**Calculated values of Poisson's ratio and Young's modulus for crystals that contain selenium**

This table collects our PET-OMAD-S results for the Poisson's ratio and Young's modulus of 10 crystals that contain selenium. We run all calculations in UPET.

| crystal | structure | Poisson's ratio | Young's modulus (GPa) |
|---|---|---|---|
| MgGeTeSe | P4/mmm | 0.251 | 86.37 |
| GeSe | rock salt | 0.300 | 84.51 |
| MgPbSeS | R3m | 0.276 | 79.08 |
| BaSe3 | P-42_1m | 0.239 | 54.11 |
| Zn2HgTeSe2 | P3m1 | 0.331 | 53.24 |
| LiZn2InSe4 | I-42m | 0.310 | 52.87 |
| Ba2TeSe | P4/mmm | 0.274 | 46.04 |
| Cu2HgPbSeS3 | P1 | 0.379 | 44.49 |
| BeCd2Te2Se | P3m1 | 0.368 | 36.17 |
| In3SbTe5Se | Cm | 0.367 | 28.32 |

In most cases, a higher Poisson's ratio goes with a lower Young's modulus. GeSe and BaSe3 go against this tendency: GeSe has the higher Poisson's ratio (0.300 against 0.239), yet its Young's modulus is higher, 84.51 GPa against 54.11 GPa. BaSe3 gives the lowest Poisson's ratio we find in this table, 0.239, while Cu2HgPbSeS3 gives the highest Poisson's ratio, 0.379.